This table reports calculated net spin moment per atom, degree of spin polarisation near the Fermi level and density of states near the Fermi level for 7 crystals of three elements. The calculations used LDA in CP2K. Before these calculations, all structures were relaxed with r2SCAN. The column for mean atomic mass is derived from the formula and does not depend on the calculations.

```
crystal	structure	net moment per atom (μB)	degree of spin polarisation (%)	DOS within 0.2 eV of the Fermi level (states/eV per atom)	mean atomic mass (u)
Na2CoF6	Fm-3m	0.111	100	0.756	24.3
NaNiO2	C2/m	0.250	86	0.248	28.4
TiCoF6	Fm-3m	0.375	100	0.794	27.6
Ti2CrN3	P-3m1	0.403	22	0.503	31.6
MnCu2Sn	Cmcm	0.918	27	0.483	75.2
Cr3NiAs4	P-3m1	1.034	17	0.733	64.3
Cr3NiSb4	P-3m1	1.232	15	0.631	87.7
```

A mean degree of spin polarisation near the Fermi level of 18 % is found for the 3 crystals that contain chromium, against 78 % for the rest. The data show a tendency for the net spin moment per atom to be smaller in crystals whose degree of spin polarisation near the Fermi level is higher. TiCoF6 and NaNiO2 depart from this tendency. TiCoF6 has the higher degree of spin polarisation near the Fermi level (100 % against 86 %), yet its net spin moment per atom (0.375 μB) is larger than that of NaNiO2 (0.250 μB).